# Mean nearest-neighbour distance, minimum direct gap and ionisation energy in a set of films that contain tellurium

Here we have calculated the mean nearest-neighbour distance, minimum direct gap and ionisation energy for 12 films that contain tellurium, using PBEsol as the method and VASP as the program, and collected the results in a table.

| crystal | crystal structure | film | mean nearest-neighbour distance (Å) | minimum direct gap (eV) | ionisation energy (eV) |
|---|---|---|---|---|---|
| TeO2(001) | P4_12_12 | 7.4 Å | 1.8993 | 3.32 | 6.23 |
| Mg4TeSe3(010) | Cm | 8.6 Å | 2.5484 | 2.60 | 6.11 |
| Li2Ga2TeS3(11-20) | – | 8 Å, Te at the surface | 2.2888 | 1.67 | 5.78 |
| MgCdTe2(11-20) | P3m1 | 9.1 Å | 2.7513 | 2.06 | 5.67 |
| Cd2TeSe(11-20) | P3m1 | 8.9 Å | 2.6420 | 1.52 | 5.59 |
| Mg2HgTe2Se(100) | Imm2 | 9.0 Å | 2.6684 | 1.49 | 5.49 |
| ZnCd4Te5(11-20) | R3m | 4.5 Å | 2.6905 | 2.04 | 5.39 |
| CdHgTeS(11-20) | R3m | 6.6 Å | 2.5643 | 0.99 | 5.38 |
| Zn4HgTe5(11-20) | R3m | 6.5 Å | 2.6085 | 1.47 | 5.16 |
| AgInTe2(110) | I-42d | 9.1 Å | 2.7228 | 1.05 | 5.14 |
| ZnTe(10-10) | P6_422 | 13.5 Å | 2.6190 | 0.80 | 4.90 |
| IrSbTe(100) | Pca2_1 | 16.0 Å | 2.6011 | 0.40 | 4.85 |

As a rule of thumb for this table, a larger minimum direct gap mostly comes with a higher ionisation energy, even if not every pair of crystals follows it. The comparison of ZnCd4Te5(11-20) with Cd2TeSe(11-20) goes against the trend. Although ZnCd4Te5(11-20) has the larger minimum direct gap of the two, 2.04 eV rather than 1.52 eV, its ionisation energy is lower: 5.39 eV against 5.59 eV. If we sort the table by minimum direct gap, TeO2(001) comes out on top with 3.32 eV, and IrSbTe(100) sits at the bottom with 0.40 eV.